Using SIESTA, I obtained the volume per atom and maximum zone-centre phonon frequency without LO shift of 12 crystals that contain carbon at the optB88-vdW level. These calculated values are listed in the table.

| crystal | structure | volume per atom (Å³) | max. phonon at Γ, no LO shift (cm⁻¹) |
|---|---|---|---|
| MgCN2 | R-3m | 11.1 | 2080.3 |
| CaC2 | C2/m | 16.2 | 1849.6 |
| SnCN2 | R-3m | 16.8 | 1830.2 |
| TiC2O6 | C222 | 11.6 | 1211.3 |
| SiSnC2 | R3m | 13.7 | 782.5 |
| NbSiC2 | P6_3mc | 12.6 | 696.6 |
| HfTiCN | P4/mmm | 11.1 | 634.4 |
| TaC | rock salt | 11.3 | 533.8 |
| Y3C2Br | P-3m1 | 19.6 | 533.5 |
| NbC | rock salt | 11.4 | 518.0 |
| In2CO | P3m1 | 17.4 | 503.3 |
| HfC | rock salt | 12.6 | 421.2 |

The calculated maximum zone-centre phonon frequency without LO shift is lowest for HfC, with 421.2 cm⁻¹, and highest for MgCN2, with 2080.3 cm⁻¹. In this table I find no clear relation between the maximum zone-centre phonon frequency without LO shift and the volume per atom. With maximum zone-centre phonon frequencies without LO shift of 533.8 cm⁻¹ and 533.5 cm⁻¹, TaC and Y3C2Br are almost alike in this respect. Their volumes per atom, however, are distinctly different: 11.3 Å³ and 19.6 Å³. Averaged over the 3 crystals that contain nitrogen, the maximum zone-centre phonon frequency without LO shift is 1515.0 cm⁻¹. For the other crystals the mean is 783.3 cm⁻¹.